Here we look at 7 crystals of space group Pbca. For each one the table gives mean nearest-neighbour distance, formation energy and density, calculated with r2SCAN using the unnamed code.

| crystal | mean nearest-neighbour distance (Å) | formation energy (eV/atom) | density (g/cm³) |
|---|---|---|---|
| NbBi2O6 | 2.0825 | -1.80 | 8.2 |
| CdSb | 2.8274 | -0.10 | 6.6 |
| NbO2 | 2.0557 | -2.72 | 6.4 |
| ZnSb | 2.6602 | -0.06 | 6.4 |
| NbSb2O6 | 2.0084 | -1.87 | 5.8 |
| VO2 | 1.7902 | -2.62 | 4.5 |
| TiO2 | 1.8783 | -3.33 | 4.1 |

The mean nearest-neighbour distance and the density tend to move together. A crystal with a larger mean nearest-neighbour distance usually has a higher density as well. CdSb and NbBi2O6 go against this tendency. CdSb has the larger mean nearest-neighbour distance of the two (2.8274 Å and 2.0825 Å), but its density of 6.6 g/cm³ is lower than that of NbBi2O6, which is 8.2 g/cm³.